**Computed formation energy, density, net spin moment per atom and mean nearest-neighbour distance of crystals that contain titanium**

Listed here are 13 crystals that contain titanium, each with its formation energy, density, net spin moment per atom and mean nearest-neighbour distance as calculated in VASP at the PBE level.

<table>
<tr><th>crystal</th><th>structure</th><th>formation energy (eV/atom)</th><th>density (g/cm³)</th><th>net moment per atom (μB)</th><th>mean nearest-neighbour distance (Å)</th></tr>
<tr><td>HfTi2VO8</td><td>P2</td><td>−2.9763</td><td>5.1</td><td>0.083</td><td>1.91</td></tr>
<tr><td>TiVP2</td><td>Imm2</td><td>−0.9142</td><td>4.6</td><td>0.067</td><td>2.43</td></tr>
<tr><td>Hf3Ti2Ta3</td><td>Pmmm</td><td>0.1531</td><td>12.6</td><td>0.166</td><td>2.87</td></tr>
<tr><td>HfTi2VSe8</td><td>P2</td><td>−0.8490</td><td>5.4</td><td>0.086</td><td>2.45</td></tr>
<tr><td>NdTiSO2</td><td>P4/mmm</td><td>−2.5364</td><td>5.6</td><td>0.709</td><td>2.23</td></tr>
<tr><td>TiNb4C2N3</td><td>P-6m2</td><td>−0.8019</td><td>7.3</td><td>0.027</td><td>2.22</td></tr>
<tr><td>TiNbO4</td><td>Imm2</td><td>−2.7745</td><td>3.1</td><td>0.114</td><td>1.91</td></tr>
<tr><td>TiMnZn2O6</td><td>P4/mmm</td><td>−1.4960</td><td>5.1</td><td>0.307</td><td>2.00</td></tr>
<tr><td>TiCr2Mo3N6</td><td>P-31m</td><td>−0.6485</td><td>7.7</td><td>0.184</td><td>2.10</td></tr>
<tr><td>TiRuPb2O6</td><td>I4/m</td><td>−1.6450</td><td>8.7</td><td>0.200</td><td>2.13</td></tr>
<tr><td>LaTiAl2O6</td><td>P-3m1</td><td>−2.8668</td><td>4.7</td><td>0.100</td><td>1.94</td></tr>
<tr><td>HfTi2VO8</td><td>P422</td><td>−2.8449</td><td>6.3</td><td>0.083</td><td>1.93</td></tr>
<tr><td>TiAl2Co2W</td><td>C222_1</td><td>−0.3257</td><td>8.4</td><td>0.037</td><td>2.51</td></tr>
</table>

NdTiSO2 and TiNb4C2N3 match closely in mean nearest-neighbour distance (2.23 Å versus 2.22 Å) but are well apart in formation energy, where NdTiSO2 has −2.5364 eV/atom and TiNb4C2N3 has −0.8019 eV/atom. As a rule of thumb for this table, a larger mean nearest-neighbour distance goes along with a higher formation energy, though not in every case. One exception to this is TiVP2, which has a larger mean nearest-neighbour distance than TiCr2Mo3N6 (2.43 Å against 2.10 Å), yet its formation energy of −0.9142 eV/atom is lower than the −0.6485 eV/atom of TiCr2Mo3N6. The same happens with NdTiSO2 and TiMnZn2O6: although the mean nearest-neighbour distance of NdTiSO2 is larger (2.23 Å compared with 2.00 Å), the formation energy of NdTiSO2 is lower, at −2.5364 eV/atom against −1.4960 eV/atom for TiMnZn2O6.